For 16 crystals of space group C2/m, the volumes per atom were calculated with r2SCAN, using VASP, and the results are collected in the following table. It should be kept in mind that the mean atomic mass depends only on the formula and is not a computed result.

```
crystal     volume per atom (Å³)  mean atomic mass (u)
BaHgPb                     33.42                181.71
Pd3Bi2Se2                  22.35                127.88
Sn6Te5Se                   31.46                119.10
Sn6Te3Se2S                 29.18                107.09
Hf5S2N5                    14.23                 85.55
Ag2SnPbS4                  21.06                 83.74
CsLaNi4As4                 19.65                 80.63
Ta3Al2C5                   10.60                 65.69
Ge3SnS4                    21.15                 58.10
Hf2Ti3NbN6                 10.47                 56.46
TiRuSb2O6                  12.83                 48.85
NaCo2CuO4                   9.07                 33.55
Na2MoO3                    11.06                 31.65
MgMnO2                     10.04                 27.81
Sc5Al2N7                   10.65                 26.91
Mg6Si2SO                   17.76                 25.01
```

Crystals with a larger volume per atom are generally found to have a higher mean atomic mass as well, although the trend is not followed in every case. The trend does not hold for Mg6Si2SO and Hf2Ti3NbN6: although Mg6Si2SO has the larger volume per atom of the two (17.76 Å³ against 10.47 Å³), its mean atomic mass of 25.01 u is lower than the 56.46 u of Hf2Ti3NbN6. Of the crystals listed, BaHgPb has the largest volume per atom (33.42 Å³), while NaCo2CuO4 has the smallest volume per atom (9.07 Å³).